### Calculated minimum direct gap, effective hole mass and effective electron mass for a set of crystals that contain gallium

Below are LDA values of minimum direct gap, effective hole mass and effective electron mass for 9 crystals that contain gallium, obtained with GPAW 26.7.0. All crystal structures had been relaxed with PBE prior to these calculations.

```
crystal	minimum direct gap (eV)	hole mass (mₑ)	electron mass (mₑ)
AlGaO3 (R3c)	3.7	1.5	0.324
ScGa5N6 (Cm)	2.1	1.2	0.197
ScGa5N6 (P3m1)	2.0	0.5	0.197
ScAlGaN3 (P3m1)	1.9	0.7	0.459
GaP (wurtzite)	1.2	0.2	0.169
Al2Ga2AsP3 (Cm)	1.1	0.3	0.129
Ga5InP6 (Cm)	0.9	0.2	0.118
Ga8As3P5 (Pm)	0.8	0.1	0.070
GaAuGeSe4 (I-4)	0.4	0.1	0.066
```

AlGaO3 has the largest minimum direct gap (3.7 eV), GaAuGeSe4 the smallest (0.4 eV). Where the effective hole mass is larger, the minimum direct gap is usually larger too. The trend does not hold for ScAlGaN3 and ScGa5N6 (P3m1): with a larger effective hole mass (0.7 mₑ against 0.5 mₑ), ScAlGaN3 has a smaller minimum direct gap (1.9 eV against 2.0 eV). Averaged over the 4 crystals that contain phosphorus, the minimum direct gap is 1.0 eV. The remaining crystals average 2.0 eV.